Each of the 10 point defects in crystals that contain chlorine in the table was calculated with PBE+D3(BJ) in GPAW, and the columns give the substitution energy and maximum gap near the Fermi level that came out.

```
crystal         crystal structure                                                                defect  substitution energy (eV)  max. gap near the Fermi level (eV)
HfCl4                        P2/c                                            Se-doped, cell of 30 atoms                      2.79                               2.352
ZrPCl                        P3m1  Se-doped, +2.4% biaxial strain in the (0001) plane, cell of 27 atoms                      1.63                               1.374
MgCl2                   CdI2 type                                            Ag-doped, cell of 27 atoms                      5.07                               4.276
WMoP2Cl2                     P3m1                                             O-doped, cell of 24 atoms                     -1.31                               0.315
Cu2BrCl                    P4_2cm                                            Ag-doped, cell of 32 atoms                     -0.08                               1.944
ZrNCl                        R-3m                                             O-doped, cell of 24 atoms                      1.10                               2.056
Al2Cu2Bi2S3Cl8             P6_3/m                                            Sn-doped, cell of 34 atoms                      0.10                               0.988
CdCl2                        R-3m                                            Al-doped, cell of 36 atoms                      0.55                               3.294
MgZnCl4                      C2/m   Bi-doped, +1.6% biaxial strain in the (100) plane, cell of 36 atoms                      4.91                               3.104
TiAsCl                       P3m1    Sc-doped, −1% biaxial strain in the (0001) plane, cell of 27 atoms                     -0.65                               0.207
```

In the maximum gap near the Fermi level column the two ends are Ag-doped MgCl2 and Sc-doped TiAsCl: Ag-doped MgCl2 has the largest maximum gap near the Fermi level with 4.276 eV, and Sc-doped TiAsCl the smallest maximum gap near the Fermi level with 0.207 eV. The substitution energy and the maximum gap near the Fermi level broadly move together here. Where the substitution energy is higher, the maximum gap near the Fermi level is mostly larger too. An example that breaks the trend is Se-doped HfCl4, which has a higher substitution energy than Al-doped CdCl2 (2.79 eV and 0.55 eV) but a maximum gap near the Fermi level that is smaller (2.352 eV and 3.294 eV). We treat the defects as neutral, and the defect energies assume that atoms are exchanged with the pure elements.